## Table: mean nearest-neighbour distance, density and formation energy of crystals of space group P3m1

For 13 crystals of space group P3m1, we calculated the mean nearest-neighbour distance, density and formation energy with r2SCAN+rVV10, using the unnamed plane-wave code. The results are collected in the following table. Unlike the other columns, the mean atomic mass is simply worked out from the formula.

```
crystal      mean nearest-neighbour distance (Å)  mean atomic mass (u)  density (g/cm³)  formation energy (eV/atom)
W2MoO6                                      2.03                 62.18            9.183                       -2.09
Zr4Te3Se3S2                                 2.72                 87.39            5.372                       -1.29
Pb3I5Br                                     3.19                148.44            5.970                       -1.04
AlAgS2                                      2.40                 49.74            4.556                       -0.91
Y2Bi2PCl                                    2.93                110.37            6.318                       -0.87
Mo4Te3Se3S2                                 2.56                 88.97            6.816                       -0.62
Sn2PbSe2S                                   2.96                105.77            6.602                       -0.53
GaIn3Te2Se2                                 2.68                103.42            5.498                       -0.49
In3As2P                                     2.59                 87.55            5.343                       -0.35
ZnSiP2                                      2.25                 38.85            3.404                       -0.24
InB5PN5                                     1.69                 22.49            3.547                       -0.23
HgGeS                                       2.75                101.76            6.758                       -0.15
Ge2TeSe2S                                   2.57                 77.14            5.506                       -0.12
```

Pb3I5Br has the largest mean nearest-neighbour distance of all entries (3.19 Å), while InB5PN5 has the smallest (1.69 Å). On the whole, a larger mean nearest-neighbour distance tends to come with a higher mean atomic mass. Zr4Te3Se3S2 and Mo4Te3Se3S2 go against this tendency. With a mean nearest-neighbour distance of 2.72 Å, Zr4Te3Se3S2 is above Mo4Te3Se3S2 (2.56 Å), while the mean atomic mass of Zr4Te3Se3S2, 87.39 u, is lower than that of Mo4Te3Se3S2, 88.97 u.